# Films with (110) faces and their ionisation energy, band gap and electron affinity

This table covers 16 films with (110) faces. It gives their ionisation energy, band gap and electron affinity, calculated with HISS. The program was the unnamed code. The geometries come from an earlier relaxation with HSE06.

| crystal | crystal structure | film | ionisation energy (eV) | band gap (eV) | electron affinity (eV) |
|---|---|---|---|---|---|
| SrGeF6(110) | Fm-3m | 14.9 Å | 10.45 | 8.117 | 2.333 |
| MgSiO3(110) | Cmcm | 5.2 Å | 8.59 | 6.436 | 2.149 |
| ZrO2(110) | P2_1/c | 3.6 Å | 8.12 | 6.200 | 1.920 |
| HfO2(110) | Pca2_1 | 7.2 Å | 7.35 | 5.948 | 1.400 |
| Ca2Ge3O8(110) | C2/m | 5.1 Å | 8.74 | 5.784 | 2.957 |
| Mg2V2O7(110) | C2/m | 5.0 Å | 9.32 | 5.316 | 4.002 |
| ZnMoO4(110) | P2/c | 10.8 Å | 9.89 | 4.574 | 5.313 |
| Ti3Pb2O8(110) | C2/m | 10.6 Å | 6.64 | 4.354 | 2.284 |
| NiMoO4(110) | Cmcm | 4.7 Å | 9.23 | 3.972 | 5.257 |
| La2SeNF(110) | C2/m | 15.1 Å | 5.20 | 3.373 | 1.825 |
| CuBSe2(110) | I-42d | 9.3 Å | 6.18 | 2.607 | 3.571 |
| MgHgTe2(110) | I-42d | 9.1 Å | 6.11 | 2.503 | 3.611 |
| Sr2ZnAsP(110) | Cmc2_1 | 4.1 Å | 3.63 | 1.776 | 1.851 |
| Ba3ZnN2O(110) | P4/mmm | 11.5 Å | 2.97 | 1.652 | 1.317 |
| In2GeTe(110) | I-42d | 9.0 Å | 5.10 | 1.460 | 3.639 |
| Ga2GeTe(110) | I-42d | 12.6 Å | 5.15 | 1.319 | 3.830 |

The band gap and the ionisation energy tend to rise together. A larger band gap usually comes with a higher ionisation energy. Not every pair fits. For MgSiO3(110) the band gap is 6.436 eV and the ionisation energy is 8.59 eV. For ZnMoO4(110) they are 4.574 eV and 9.89 eV. The ionisation energy of MgSiO3(110) is lower, although its band gap is larger. Likewise, the band gap of HfO2(110), 5.948 eV, is larger than that of NiMoO4(110), 3.972 eV. The ionisation energy of HfO2(110) is lower, however: 7.35 eV compared with 9.23 eV. Of the crystals listed, 3 contain tellurium. Mean band gap: 1.761 eV. Mean for the remainder: 4.624 eV.